**Band gaps calculated for crystals of space group P3m1 that contain sulfur**

We calculated the band gaps of 10 crystals of space group P3m1 that contain sulfur with PBE in Quantum ESPRESSO. The table gives the values. The crystal structures had been relaxed beforehand with PBEsol. The column for mean atomic mass was filled in from the formulas, not from the calculations.

| crystal | mean atomic mass (u) | band gap (eV) |
|---|---|---|
| Ca4As2S | 48.89 | 0.00 |
| NiCuS2 | 46.59 | 0.00 |
| Mn2SeS | 55.23 | 0.00 |
| Cd4As2S | 90.22 | 0.00 |
| Mg4As2S | 39.87 | 0.00 |
| Zn2TeS | 72.60 | 0.34 |
| NaLiS2 | 23.51 | 1.19 |
| KLiS2 | 27.54 | 1.43 |
| RbLiS2 | 39.13 | 1.45 |
| Al2CS | 24.51 | 1.62 |

On the whole, the mean atomic mass was lower where the band gap was larger, although the tendency was not strict. Comparing Zn2TeS with NiCuS2 went against the tendency: the band gap of Zn2TeS was larger (0.34 eV against 0.00 eV), yet its mean atomic mass was higher (72.60 u against 46.59 u). Likewise, NaLiS2 had a mean atomic mass of 23.51 u while RbLiS2 had one of 39.13 u, which was higher, even though RbLiS2 had the larger band gap (1.45 eV against 1.19 eV).

We expected the PBE band gaps to fall short of measured values, as they usually do.